Calculations with r2SCAN+rVV10 in the unnamed code yielded the density and volume per atom of 10 crystals of space group P-4m2, which are listed below.

```
crystal     density (g/cm³)  volume per atom (Å³)
Y2NiPtSb2             8.388                 22.28
ZrTiNi2Ge2            7.095                 15.67
AlGaBi2               6.732                 31.74
ZnCdO2                6.351                 13.71
Ga2PN                 4.991                 15.34
GaAlSb2               4.898                 28.83
GaAlN2                4.777                 10.84
GaAlAs2               4.524                 22.62
MgMnTe2               4.319                 32.14
GaAlP2                3.247                 20.28
```

Within this set, the density does not vary in any consistent way with the volume per atom. The density of a crystal is the mean atomic mass divided by the volume per atom. With the mass in u and the volume in Å³, multiplication by 1.6605 gives the density in g/cm³. The volume per atom of Y2NiPtSb2 (22.28 Å³) is close to that of GaAlAs2 (22.62 Å³), whereas the density is clearly different, 8.388 g/cm³ against 4.524 g/cm³.